# Crystals that contain yttrium, density of states near the Fermi level, formation energy and mean nearest-neighbour distance

I ran r2SCAN+SOC calculations in the unnamed code on 13 crystals that contain yttrium to get their density of states near the Fermi level, formation energy and mean nearest-neighbour distance. The table gives the results. I did not calculate the mean atomic mass. It comes from the chemical formula alone.

```
crystal  structure  DOS within 0.2 eV of the Fermi level (states/eV per atom)  formation energy (eV/atom)  mean nearest-neighbour distance (Å)  mean atomic mass (u)
YIr5        P6/mmm                                                        1.1                      -0.321                               2.6988                   175
Y3Mg2Zn      P-3m1                                                        1.0                      -0.192                               3.1909                    63
Y3Mg2Al      P-3m1                                                        0.9                      -0.259                               3.2083                    57
Y3Mg2In      P-3m1                                                        0.8                      -0.340                               3.2153                    72
YScSb       P4/nmm                                                        0.8                      -1.028                               3.0887                    85
Y3Zn2Ag     P4/mmm                                                        0.8                      -0.387                               3.0923                    84
Y3Zn2Cu     P4/mmm                                                        0.8                      -0.345                               3.0413                    77
Y3Zn2Au     P4/mmm                                                        0.7                      -0.598                               3.0720                    99
Y3Zn2Pd     P4/mmm                                                        0.6                      -0.579                               3.0476                    84
Y3Mg2Sn      P-3m1                                                        0.6                      -0.401                               3.1861                    72
Y3Sb2S       P-3m1                                                        0.3                      -1.674                               2.9670                    90
YCu2Si2     I4/mmm                                                        0.2                      -0.641                               2.4959                    54
YTaN2     P6_3/mmc                                                        0.0                      -1.636                               2.2688                    74
```

I see the formation energy and the density of states near the Fermi level rising together in most cases: a crystal with a higher formation energy usually has a higher density of states near the Fermi level. Compare Y3Mg2Sn with YScSb: the first has the higher formation energy (-0.401 eV/atom against -1.028 eV/atom) and still the lower density of states near the Fermi level (0.6 states/eV per atom against 0.8 states/eV per atom). Along Y3Zn2Cu -0.345 eV/atom, Y3Zn2Ag -0.387 eV/atom, Y3Zn2Au -0.598 eV/atom, each step down the group lowers the formation energy.